# Computed mean nearest-neighbour distance and electron affinity of selected films that contain nitrogen

Here we collect calculated mean nearest-neighbour distance and electron affinity for 6 films that contain nitrogen. The calculations used PBE+D3(BJ) and were run in SIESTA.

```
crystal        crystal structure   film  mean nearest-neighbour distance (Å)  electron affinity (eV)
Sn3N4(0001)               P6_3/m  3.4 Å                                 2.07                   4.808
MgSnN2(11-20)                R3m  5.1 Å                                 2.03                   4.726
Si3N4(0001)               P6_3/m  4.4 Å                                 1.69                   4.683
Al2PN(11-20)                P3m1  3.5 Å                                 1.93                   3.067
LuCuIN(11-20)               P3m1  5.6 Å                                 2.13                   2.559
CaGeN2(110)                I-42d  5.7 Å                                 1.98                   2.521
```

The mean nearest-neighbour distance ranges from 1.69 Å for Si3N4(0001) to 2.13 Å for LuCuIN(11-20). For this set of crystals, the mean nearest-neighbour distance does not follow the electron affinity in any obvious way.